Table of minimum optical phonon frequency and maximum zone-centre phonon frequency without LO shift for crystals of space group I4/mmm that contain oxygen

For each of 13 crystals of space group I4/mmm that contain oxygen, the table shows the minimum optical phonon frequency and maximum zone-centre phonon frequency without LO shift. These figures were computed with MACE-MPA-0, using MACE.

```
crystal     min. optical phonon at Γ (cm⁻¹)  max. phonon at Γ, no LO shift (cm⁻¹)
Sr3Rh2O7                              -60.2                                 553.2
Pb4Bi2O                              -141.4                                  82.3
Sr3SeO2                              -106.1                                 341.1
Ca3Ru2O7                             -118.6                                 677.3
Pb3SeO2                              -195.3                                 263.5
Ba2Sc2CuO6                           -270.3                                 706.0
Mg4MnO5                               123.7                                 516.4
Hf2Pb3O7                              -90.7                                 687.8
Pb4As2O                              -150.7                                 142.7
Pb4Sb2O                              -117.8                                 132.1
Ca4As2O                                88.2                                 399.5
Sc2TeO2                                47.6                                 529.2
Mg2CuCl2O2                           -125.8                                 760.3
```

- Sorted by minimum optical phonon frequency, the crystals show no orderly pattern in their maximum zone-centre phonon frequencies without LO shift.
- The minimum optical phonon frequency is highest for Mg4MnO5, at 123.7 cm⁻¹, and lowest for Ba2Sc2CuO6, at -270.3 cm⁻¹.
- Consider Pb4As2O -150.7 cm⁻¹, Pb4Sb2O -117.8 cm⁻¹, Pb4Bi2O -141.4 cm⁻¹. Going down the group, the minimum optical phonon frequency changes without a single direction.

Read a negative frequency in the table as an imaginary one. Its presence means this form of the structure is not stable.